I calculated the Fermi velocity and lattice parameter c of 9 crystals of space group R3m that contain carbon with LDA in Quantum ESPRESSO 7.5, and the table below lists the results.

| crystal | mean Fermi velocity (×10⁵ m/s) | c (Å) |
|---|---|---|
| TiNbC | 3.36 | 14.3560 |
| TiVCN | 4.51 | 14.3819 |
| Si3C | 8.26 | 17.9404 |
| HfNbCN | 6.97 | 15.4852 |
| HfNbC | 3.91 | 15.0533 |
| ZrHfCN | 8.60 | 15.7947 |
| HfVCN | 4.17 | 14.8339 |
| HfTaCN | 7.98 | 15.4515 |
| ZrNbC | 3.83 | 15.1941 |

ZrHfCN has the highest Fermi velocity in the table, 8.60 ×10⁵ m/s, and TiNbC the lowest, 3.36 ×10⁵ m/s. As a rule, a larger lattice parameter c goes with a higher Fermi velocity in this table. Compare ZrNbC with TiVCN: the first has the larger lattice parameter c (15.1941 Å against 14.3819 Å) and still the lower Fermi velocity (3.83 ×10⁵ m/s against 4.51 ×10⁵ m/s). The Fermi velocity grows steadily along HfVCN 4.17 ×10⁵ m/s, HfNbCN 6.97 ×10⁵ m/s, HfTaCN 7.98 ×10⁵ m/s. Mean Fermi velocity: 4.52 ×10⁵ m/s over the 4 crystals that contain niobium, 6.70 ×10⁵ m/s over the rest.